**Crystals of four elements compared by minimum direct gap and effective electron mass**

The table collects RPBE+D3 results from VASP for the minimum direct gap and effective electron mass of 6 crystals of four elements. The calculations start from structures relaxed with PBEsol. The mean atomic mass is fixed by the formula and needs no calculation.

| crystal | structure | minimum direct gap (eV) | mean atomic mass (u) | electron mass (mₑ) |
|---|---|---|---|---|
| AlInCu2O4 | R-3m | 1.47 | 41.6 | 0.54 |
| MgZnSn2O6 | R3 | 2.23 | 42.3 | 0.25 |
| Na2Zn2SeC | P4mm | 0.76 | 44.6 | 0.13 |
| Al2Ga4SbAs5 | Pm | 0.32 | 69.1 | 0.04 |
| Al2Ga4SbP5 | Pm | 0.67 | 50.8 | 0.14 |
| Cs6CuAuO2 | P-6m2 | 1.66 | 109.0 | 0.50 |

A larger effective electron mass largely goes together with a larger minimum direct gap, though not for every pair of crystals. AlInCu2O4 departs from this trend: its effective electron mass is larger than that of MgZnSn2O6 (0.54 mₑ against 0.25 mₑ), yet its minimum direct gap is smaller (1.47 eV against 2.23 eV).